# Data brief: volume per atom, density and shear modulus of crystals that contain sulfur

The table lists volume per atom, density and shear modulus for 14 crystals that contain sulfur. All values were calculated with PET-OMat-S+D3(BJ) in UPET 0.3.1.

| crystal | volume per atom (Å³) | density (g/cm³) | shear modulus (GPa) |
|---|---|---|---|
| Ga8TeSe6S (Cm) | 24.760 | 5.0 | 18.3 |
| Hg2SeS (P2_1/m) | 25.448 | 8.4 | 10.9 |
| Zn3Cd2SeS4 (R3m) | 22.318 | 4.7 | 22.9 |
| As2Te2S (R-3m) | 24.800 | 5.9 | 24.6 |
| Sb4Te5S (Pm) | 30.525 | 6.3 | 18.2 |
| LuVS4 (I4_1/amd) | 22.518 | 4.4 | 22.8 |
| BiSb3S4Br4 (Pm) | 26.325 | 5.4 | 12.2 |
| Co4Sb3AsS4 (R3) | 15.511 | 7.2 | 86.9 |
| As4Se3S3 (Cm) | 22.018 | 4.8 | 20.3 |
| Sc4Te3S3 (Cm) | 24.317 | 4.5 | 22.8 |
| Sn2Se3S (Cm) | 25.058 | 5.6 | 19.0 |
| SiS2 (CdI2 type) | 17.953 | 2.8 | 29.6 |
| In2SeS (P3m1) | 27.683 | 5.1 | 15.7 |
| AlGaInSe2S (Cm) | 24.986 | 4.4 | 15.6 |

Sorting by volume per atom roughly reverses the order by shear modulus. The crystals with a larger volume per atom mostly show a lower shear modulus. Not every pair fits. For As2Te2S, the volume per atom is 24.800 Å³, larger than the 22.018 Å³ of As4Se3S3. Its shear modulus of 24.6 GPa is higher than the 20.3 GPa of As4Se3S3. The shear modulus spans from 10.9 GPa for Hg2SeS to 86.9 GPa for Co4Sb3AsS4.